# Table: minimum direct gap and lattice parameter a of crystals of space group P-6m2 that contain sulfur

The table below lists the minimum direct gap and lattice parameter a of 9 crystals of space group P-6m2 that contain sulfur, all calculated with r2SCAN+D3(BJ) in the unnamed plane-wave code.

| crystal | minimum direct gap (eV) | a (Å) |
|---|---|---|
| GaHgSeS | 0.21 | 4.06 |
| GaTlSeS | 0.29 | 3.86 |
| WMoSe2S2 | 0.65 | 3.23 |
| TiSnS4 | 0.68 | 3.46 |
| MoSeS | 0.84 | 3.23 |
| MoSnS4 | 1.21 | 3.37 |
| WSnS4 | 1.30 | 3.37 |
| W3MoS8 | 1.55 | 3.17 |
| WMoS4 | 1.59 | 3.17 |

The table showed a tendency for the minimum direct gap to be smaller in crystals whose lattice parameter a was larger. MoSnS4 and WMoSe2S2 were one exception. Although MoSnS4 had the larger lattice parameter a (3.37 Å, against 3.23 Å for WMoSe2S2), its minimum direct gap of 1.21 eV was larger than the 0.65 eV of WMoSe2S2. The largest minimum direct gap in the table was found for WMoS4, at 1.59 eV. The smallest minimum direct gap was that of GaHgSeS, at 0.21 eV.

Whether every one of these crystals can actually be made was not settled by the calculations, and some are known only on paper.